Crystals that contain antimony: calculated density of states near the Fermi level and formation energy

For 20 crystals that contain antimony, the density of states near the Fermi level and formation energy were calculated with PBEsol using VASP, and the values are given below. Whether every one of these crystals can be made cannot be determined from such calculations. Some are known only on paper.

| crystal | DOS within 0.2 eV of the Fermi level (states/eV per atom) | formation energy (eV/atom) |
|---|---|---|
| In2B3Sb3As2 (Cm) | 0.4 | 0.2215 |
| Ga4InSbN4 (R3m) | 0.1 | −0.2263 |
| NbSbSe4 (Cmmm) | 0.4 | −0.2988 |
| KCo2SbAs (I4mm) | 0.4 | −0.2860 |
| MgIn2Sb (Cm) | 0.3 | −0.0663 |
| Ni2PdSb4 (C2/m) | 0.5 | −0.2419 |
| SrPd2SbAs (I4mm) | 0.4 | −0.7690 |
| Al2SbP3 (P3m1) | 0.3 | −0.1599 |
| BiSbTe3 (Immm) | 0.6 | −0.0435 |
| LiAg2Sb (Heusler) | 0.1 | −0.2112 |
| AlGa3Sb2P2 (P3m1) | 0.1 | −0.2195 |
| Co2Cu3AgSb2 (R3m) | 0.7 | 0.2013 |
| ZrCu2Sb2 (P-3m1) | 0.4 | −0.2415 |
| Ga3SbPN (P3m1) | 0.2 | −0.0196 |
| Al3SbN2 (P3m1) | 0.2 | −0.8092 |
| AlIn2SbP2 (P-3m1) | 0.4 | −0.1035 |
| CaFeSbF (P4/nmm) | 0.3 | −1.6252 |
| MgCuSb (P6_3/mmc) | 0.2 | −0.1177 |
| GaInSbP3 (P3m1) | 0.2 | 0.0506 |
| Ga3SbAsP (P3m1) | 0.0 | −0.2235 |

The formation energy ranges from −1.6252 eV/atom for CaFeSbF to 0.2215 eV/atom for In2B3Sb3As2. The density of states near the Fermi level does not follow the formation energy in any clear way here.